Below are 8 crystals that contain silicon. For each, the table gives effective electron mass and band gap as calculated with LDA in GPAW with local orbitals. Before these calculations, all structures had been relaxed with PBEsol.

```
crystal	electron mass (mₑ)	band gap (eV)
MgAg2SiTe4 (I-4)	0.085	0.7
MgAg2SiSe4 (I-4)	0.113	0.9
Cd2SiGeO6 (R3)	0.229	1.9
ZnCdSiGeO6 (R3)	0.249	2.3
SiGe2SnO8 (P-1)	0.252	1.5
SiGeO4 (Cmmm)	0.356	2.8
SiGeN2O (Cm)	0.492	3.8
Si2GeO6 (C2)	0.984	4.7
```

There is a tendency here. Crystals with a larger band gap usually have a larger effective electron mass. Cd2SiGeO6 goes against this: its band gap is larger than that of SiGe2SnO8 (1.9 eV against 1.5 eV), yet its effective electron mass is smaller (0.229 mₑ against 0.252 mₑ). Effective electron mass ranges from 0.085 mₑ for MgAg2SiTe4 to 0.984 mₑ for Si2GeO6.

With LDA, calculated band gaps tend to be smaller than measured.